For 7 point defects in crystals that contain nitrogen we calculated the gap between filled and empty levels and defect formation energy with rev-vdW-DF2 in VASP 6.6.1, and the results are in the table below.

| crystal | crystal structure | defect | gap between filled and empty levels (eV) | defect formation energy (eV) |
|---|---|---|---|---|
| H6C6Br3N | P2_1/m | H vacancy (site 3 of 5), cell of 31 atoms | 1.30 | 2.794 |
| AlB2N3 | Cm | Al-on-B antisite, cell of 36 atoms | 3.12 | 1.076 |
| AlB3N4 | Pm | H interstitial, cell of 33 atoms | 0.00 | 2.859 |
| MnC2S2N2 | P-1 | N-on-C antisite, cell of 28 atoms | 0.49 | 0.004 |
| AgNO2 | Imm2 | O vacancy, cell of 31 atoms | 0.10 | 2.501 |
| ScB7N8 | Cm | N vacancy (site 5 of 8), cell of 47 atoms | 0.00 | 5.491 |
| BN | P-6m2 | N interstitial, cell of 37 atoms | 0.00 | 5.061 |

There is a rough trend that the gap between filled and empty levels is smaller where the defect formation energy is higher. The H vacancy in H6C6Br3N and the N-on-C antisite in MnC2S2N2 do not follow this. The defect formation energy of the H vacancy in H6C6Br3N is higher (2.794 eV versus 0.004 eV), but its gap between filled and empty levels of 1.30 eV is larger than the 0.49 eV of the N-on-C antisite in MnC2S2N2.

Defects are treated as neutral throughout, and their energies are for atoms exchanged with the pure elements.